**Density, net spin moment per atom and mean nearest-neighbour distance calculated for crystals of space group R-3**

Calculations with PBE in VASP give the density, net spin moment per atom and mean nearest-neighbour distance of the 11 crystals of space group R-3 listed in the table below. Unlike the other columns, the mean atomic mass is not calculated but follows from the formula alone.

```
crystal    density (g/cm³)  net moment per atom (μB)  mean atomic mass (u)  mean nearest-neighbour distance (Å)
Li8VO6               2.700                      0.07                    13                                 1.93
Sr2LaFeO6            5.432                      0.30                    47                                 2.07
La2CrFeO6            6.573                      0.76                    48                                 2.07
AlFeBi2O6            8.282                      0.50                    60                                 2.04
La2CoNiS6            5.201                      0.10                    59                                 2.44
CaCrB2O6             3.344                      0.20                    21                                 1.54
Ni6Pd                9.389                      0.61                    66                                 2.49
La2AlFeO6            6.625                      0.50                    46                                 2.03
CaLi3MnN3            2.999                      0.00                    20                                 1.95
MnNiC2O6             3.939                      0.30                    23                                 1.47
Li2IrMoO6            6.427                      0.10                    40                                 1.95
```

The mean nearest-neighbour distance spans a range from 1.47 Å for MnNiC2O6 up to 2.49 Å for Ni6Pd. A larger mean nearest-neighbour distance mostly goes together with a higher mean atomic mass in this table, although some crystals depart from this. Li8VO6 is an exception: its mean nearest-neighbour distance is larger than that of MnNiC2O6 (1.93 Å against 1.47 Å), yet its mean atomic mass is lower, 13 u against 23 u. Compare Li8VO6 and Li2IrMoO6, whose mean nearest-neighbour distance values, 1.93 Å and 1.95 Å, nearly coincide. The mean atomic mass is 13 u for Li8VO6 and 40 u for Li2IrMoO6, a clear difference.